# Calculated degrees of spin polarisation near the Fermi level for crystals that contain iron

Quantum ESPRESSO was used with PBE to calculate degrees of spin polarisation near the Fermi level. The calculations cover 12 crystals that contain iron. The table below gives the results. The mean atomic mass is not a calculated result. It follows directly from the chemical formula.

| crystal | mean atomic mass (u) | degree of spin polarisation (%) |
|---|---|---|
| Y2AlFeO6 (Fm-3m) | 36 | 100.00 |
| TiFeO3 (R-3) | 30 | 100.00 |
| VFeCoGe (F-43m) | 60 | 80.71 |
| Fe2Pd3 (I4/mmm) | 86 | 72.87 |
| Fe2Co3Au3 (Pmmm) | 110 | 66.01 |
| Fe3HgC (Pm-3m) | 76 | 63.05 |
| Fe2Co3 (I4/mmm) | 58 | 60.10 |
| Fe2Ni2PdPt (P2/m) | 88 | 58.18 |
| MnFe2CoPt2 (P2/m) | 103 | 52.58 |
| AlFe3 (Fm-3m) | 49 | 51.70 |
| Ga2Fe3Co3Ag2 (P4mm) | 70 | 43.51 |
| Al2FeRuO6 (C2/m) | 31 | 21.27 |

In this table, the degree of spin polarisation near the Fermi level and the mean atomic mass show no clear relation. Compare MnFe2CoPt2 with AlFe3. Their degree of spin polarisation near the Fermi level values, 52.58 % and 51.70 %, are nearly the same. Their mean atomic mass values, 103 u and 49 u, are clearly different.